The table lists 9 films with (0001) faces with their band gap and ionisation energy. We calculate all values with HSE06@PBE in GPAW 26.7.0. PBEsol provides the relaxed structures. The calculations here start from them.

| crystal | crystal structure | film | band gap (eV) | ionisation energy (eV) |
|---|---|---|---|---|
| Rb3Sb(0001) | P6_3/mmc | 11.1 Å | 0.8 | 2.44 |
| CaMg2Bi2(0001) | P-3m1 | 7.6 Å | 1.3 | 4.17 |
| Lu2S3(0001) | R-3c | 6.0 Å | 2.8 | 5.42 |
| C(0001) | P6_3/mmc | 10.4 Å, H-capped | 3.1 | 3.81 |
| Si7S2O12(0001) | – | 13 Å, S at the surface | 4.3 | 7.98 |
| Al2O3(0001) | R-3c | 4.3 Å | 5.1 | 6.89 |
| AlGaO3(0001) | R-3 | 13.3 Å | 5.6 | 7.93 |
| Y2O3(0001) | P-3m1 | 11.6 Å | 5.9 | 7.58 |
| LiNbO3(0001) | R-3 | 14.2 Å | 5.9 | 7.91 |

Crystals with a higher ionisation energy mostly have a larger band gap as well. An exception is Si7S2O12(0001) against Y2O3(0001). Its ionisation energy is higher (7.98 eV against 7.58 eV), yet its band gap is smaller (4.3 eV against 5.9 eV). The mean ionisation energy is 7.66 eV for the 5 crystals that contain oxygen and 3.96 eV for all others. The ionisation energy of Si7S2O12(0001) is 7.98 eV. This is the highest value here. The lowest value belongs to Rb3Sb(0001), at 2.44 eV.